Crystals of space group P-3m1 and their calculated formation energy, band gap and volume per atom

These 8 crystals of space group P-3m1 are listed with their formation energy, band gap and volume per atom, which we calculated with vdW-DF3-opt2 in Quantum ESPRESSO.

| crystal | formation energy (eV/atom) | band gap (eV) | volume per atom (Å³) |
|---|---|---|---|
| Nb3C2 | -0.580 | 0.000 | 12.938 |
| Ti3C2 | -0.832 | 0.000 | 11.899 |
| Cd3Te2Se | -0.328 | 0.000 | 26.029 |
| Zr3C2 | -0.827 | 0.000 | 15.457 |
| BaCaLi2Bi2 | -0.892 | 0.183 | 28.822 |
| BaCaLi2Sb2 | -1.008 | 0.304 | 27.325 |
| BaCaLi2As2 | -1.087 | 0.569 | 23.112 |
| Pb3Te2Se | -0.449 | 0.603 | 32.577 |

Down one group, BaCaLi2As2 0.569 eV, BaCaLi2Sb2 0.304 eV, BaCaLi2Bi2 0.183 eV, the band gap decreases each time. A larger band gap usually comes with a larger volume per atom here, with some exceptions. The trend fails for BaCaLi2As2 and BaCaLi2Bi2. BaCaLi2As2 leads in band gap, 0.569 eV to 0.183 eV, and yet its volume per atom of 23.112 Å³ is smaller than the 28.822 Å³ of BaCaLi2Bi2.